We calculated the substitution energy, distance to the site's neighbours and change in volume per atom of 7 iodine-doped crystals with r2SCAN+rVV10, running the calculations in VASP. The table gathers the results.

| crystal | crystal structure | defect | substitution energy (eV) | mean distance to neighbours (Å) | change in volume (%) |
|---|---|---|---|---|---|
| WMoTe4 | P-6m2 | I-doped, cell of 24 atoms | 0.817 | 2.79 | 0.21 |
| Mo4Te7Se | P3m1 | I-doped, cell of 36 atoms | 0.825 | 2.79 | 0.02 |
| Ge2Sb4Te7Se | Pm | I-doped, cell of 28 atoms | 0.152 | 3.18 | 1.23 |
| WTe2 | P6_3/mmc | I-doped, cell of 24 atoms | 1.051 | 2.79 | 0.10 |
| SnSb2Te4 | R-3m | I-doped, cell of 28 atoms | 0.166 | 3.22 | 1.22 |
| TaWSe2S2 | P3m1 | I-doped, cell of 24 atoms | 1.317 | 2.76 | 0.06 |
| Sc4GeTe7 | P-3m1 | I-doped, cell of 36 atoms | 0.770 | 3.18 | 0.40 |

Of all the crystals listed, I-doped TaWSe2S2 has the highest substitution energy and I-doped Ge2Sb4Te7Se the lowest substitution energy, with 1.317 eV and 0.152 eV. There is a tendency here, though not a strict law. A larger distance to the site's neighbours generally goes with a lower substitution energy. Not every pair follows this rule. I-doped SnSb2Te4 has a larger distance to the site's neighbours than I-doped Ge2Sb4Te7Se (3.22 Å against 3.18 Å), yet its substitution energy is higher: 0.166 eV against 0.152 eV. The 3 crystals that contain tungsten have a mean substitution energy of 1.062 eV. For the others the mean is 0.478 eV. The defects here are neutral, and their energies are for atoms exchanged with the pure elements.